**Calculated transverse speed of sound, Poisson's ratio and elastic constant C12 of crystals of three elements**

This table holds calculated values of the transverse speed of sound, Poisson's ratio and elastic constant C12 for 16 crystals of three elements, obtained with EAM in LAMMPS 22 Jul 2025.

```
crystal            transverse speed of sound (km/s)  Poisson's ratio  C12 (GPa)
CoCu2Ag (R-3m)                                1.929           0.3745       97.5
TiTaMo6 (P4/mmm)                              3.185           0.3031      160.7
Fe2CoNi (I4/mmm)                              2.327           0.3538      136.2
Co2Ni9Pt (P4/mmm)                             2.698           0.3225      162.2
Fe4CoPd5 (P4/mmm)                             2.366           0.3559      108.5
Fe2Co5Ni (P4/mmm)                             2.498           0.3504       70.6
FeCo2Pt (P4/mmm)                              1.937           0.3781      166.8
Co2CuAg (P4mm)                                2.204           0.3513       76.3
Fe2Co3Ni3 (P4mm)                              2.647           0.3325      143.4
Fe2Ni9Pt (P4/mmm)                             2.614           0.3229      150.4
Co2Ni3Cu3 (P4mm)                              2.727           0.3063       63.1
Al4NiPt (I422)                                1.114           0.4371       59.2
Co6NiPt (P-6m2)                               2.433           0.3495      165.0
Fe2Co5Cu3 (P3m1)                              2.460           0.3464      143.3
TaAl6Cu (P4/mmm)                              2.179           0.3686       94.6
Fe2PdPt (P3m1)                                1.962           0.3635      170.8
```

In this table, the Poisson's ratio does not follow the elastic constant C12 in any clear way. The mean elastic constant C12 is 95.0 GPa among the 5 crystals that contain copper and 135.8 GPa among the others. The elastic constant C12 ranges from 59.2 GPa for Al4NiPt to 170.8 GPa for Fe2PdPt.